Values of density, formation energy and volume per atom for crystals of space group C2/m that contain nitrogen

Below are 9 crystals of space group C2/m that contain nitrogen. Their density, formation energy and volume per atom come from calculations with r2SCAN, run in VASP 6.6.1.

| crystal | density (g/cm³) | formation energy (eV/atom) | volume per atom (Å³) |
|---|---|---|---|
| Cd2HgC3N6 | 5.549 | 0.105 | 13.604 |
| YScN2 | 5.130 | −2.062 | 13.099 |
| Y2Sc3InN6 | 5.558 | −1.728 | 12.736 |
| YSc2InN4 | 5.771 | −1.558 | 12.577 |
| Zr5HfN6 | 8.305 | −1.994 | 11.974 |
| ZrHfN2 | 10.491 | −1.996 | 11.782 |
| Hf3Nb3C2N4 | 10.901 | −1.419 | 11.351 |
| WMo2N3 | 11.515 | −0.436 | 10.040 |
| Ti5MoN6 | 6.033 | −1.702 | 9.618 |

WMo2N3 has the highest density in the table, 11.515 g/cm³. At the other end, YScN2 has the lowest density, 5.130 g/cm³. For most crystals here, the volume per atom and the density change in opposite directions. A larger volume per atom usually comes with a lower density. ZrHfN2 and Ti5MoN6 go against this tendency. ZrHfN2 has the larger volume per atom of the two (11.782 Å³ and 9.618 Å³), but its density of 10.491 g/cm³ is higher than that of Ti5MoN6, which is 6.033 g/cm³. The larger volume per atom of ZrHfN2 would, on its own, lower its density. Its mean atomic mass, however, is 74 u, while that of Ti5MoN6 is 35 u. Density is mass divided by volume, so the heavier atoms make ZrHfN2 the denser of the two. Of the crystals in the table, 3 contain yttrium. These have a mean density of 5.486 g/cm³. The other crystals have a mean of 8.799 g/cm³.

We should keep one limit in mind. These calculations cannot tell us whether every crystal here can actually be made, and some exist only on paper.